We ran HSE06 calculations in the unnamed plane-wave code for 8 crystals that contain silicon. The table gives the resulting volume per atom and density of states near the Fermi level for each of them.

| crystal | volume per atom (Å³) | DOS within 0.2 eV of the Fermi level (states/eV per atom) |
|---|---|---|
| Ti2NbSi4Ge2 (C222) | 14.616 | 0.24 |
| PtIrSi2 (Pmc2_1) | 14.468 | 0.11 |
| Co3Si (P6_3/mmc) | 9.980 | 0.48 |
| TaSi2 (Fddd) | 14.536 | 0.18 |
| HfNiSi2 (Pmn2_1) | 13.969 | 0.21 |
| ZrHfTi2Si4 (Pm) | 15.910 | 0.16 |
| MoSi2 (I4/mmm) | 13.234 | 0.05 |
| CoNi2W2Si4 (P3m1) | 13.766 | 0.22 |

Of all crystals here, MoSi2 comes out with the lowest density of states near the Fermi level, 0.05 states/eV per atom. At the other end is Co3Si, with 0.48 states/eV per atom. If you sort the crystals by volume per atom, the density of states near the Fermi level does not rise or fall in any clear pattern.